## Mean nearest-neighbour distance, band gap and layer spacing of sheets that contain antimony

The table lists the mean nearest-neighbour distance, band gap and layer spacing of 6 sheets that contain antimony, all calculated with HSE06+D3 in VASP.

```
crystal       form  mean nearest-neighbour distance (Å)  band gap (eV)  layer spacing (Å)
Sb2Te2Se  2 layers                                 2.90            0.7             10.164
SbSe2     2 layers                                 2.49            1.5              5.316
GeSbTe3   2 layers                                 2.65            0.9              7.234
SbS2      4 layers                                 2.30            1.7              5.197
SiSbTe3   4 layers                                 2.58            1.1              7.278
InSbS     2 layers                                 2.62            2.2              5.777
```

In most pairs of crystals, the one with the larger mean nearest-neighbour distance also has the larger layer spacing. GeSbTe3 and SiSbTe3 go against this tendency. GeSbTe3 has the larger mean nearest-neighbour distance (2.65 Å against 2.58 Å), yet its layer spacing, 7.234 Å, is smaller than that of SiSbTe3, 7.278 Å.